This table holds effective hole mass, effective electron mass and mean nearest-neighbour distance for 7 crystals of three elements. The values come from r2SCAN calculations run in the unnamed plane-wave code.

\begin{tabular}{lrrr}
\hline
crystal & hole mass (mₑ) & electron mass (mₑ) & mean nearest-neighbour distance (Å) \\
\hline
Si3SnO8 (R3m) & 2.18 & 0.784 & 1.626 \\
Cs3As5O9 (P31m) & 1.94 & 0.611 & 1.969 \\
Y3Sc4N7 (R-3m) & 0.37 & 0.221 & 2.318 \\
NbAgS3 (R3c) & 0.78 & 0.716 & 2.356 \\
Sr3Si2As4 (C2/c) & 0.40 & 0.417 & 2.614 \\
MgSiSb2 (I-42d) & 0.20 & 0.402 & 2.648 \\
CsPbCl3 (cubic perovskite) & 0.21 & 0.283 & 3.074 \\
\hline
\end{tabular}

The effective hole mass and the effective electron mass tend to rise together: a larger effective hole mass usually comes with a larger effective electron mass. The tendency does not hold for Y3Sc4N7 and MgSiSb2. The effective hole mass of Y3Sc4N7 is larger, at 0.37 mₑ against 0.20 mₑ, but its effective electron mass is smaller: 0.221 mₑ against 0.402 mₑ. For the effective electron mass, the two ends of the table are Y3Sc4N7 at 0.221 mₑ and Si3SnO8 at 0.784 mₑ.